# Crystals that contain iron: density of states near the Fermi level, Debye temperature, Poisson's ratio and shear modulus

Calculations with PBEsol in Quantum ESPRESSO gave density of states near the Fermi level, Debye temperature, Poisson's ratio and shear modulus for 6 crystals that contain iron. The results are listed below.

| crystal | structure | DOS within 0.2 eV of the Fermi level (states/eV per atom) | elastic Debye temperature (K) | Poisson's ratio | shear modulus (GPa) |
|---|---|---|---|---|---|
| FePd3 | P4/mmm | 0.777 | 368 | 0.326 | 78.69 |
| BaFe2P2 | I4/mmm | 0.494 | 413 | 0.241 | 62.50 |
| SrFe2P2 | I4/mmm | 0.473 | 451 | 0.228 | 64.75 |
| Fe3PdN | Pm-3m | 0.821 | 508 | 0.301 | 100.26 |
| ZrFe2Si2 | I4/mmm | 0.750 | 538 | 0.293 | 95.04 |
| VGaFe2 | Heusler | 0.142 | 585 | 0.271 | 134.44 |

Crystals with a higher Poisson's ratio mostly have a higher density of states near the Fermi level as well. Compare FePd3 and Fe3PdN. For FePd3, the Poisson's ratio is 0.326, for Fe3PdN it is 0.301. So the Poisson's ratio of FePd3 is higher. But the density of states near the Fermi level of FePd3, 0.777 states/eV per atom, is lower than that of Fe3PdN, 0.821 states/eV per atom. The density of states near the Fermi level is highest for Fe3PdN (0.821 states/eV per atom) and lowest for VGaFe2 (0.142 states/eV per atom).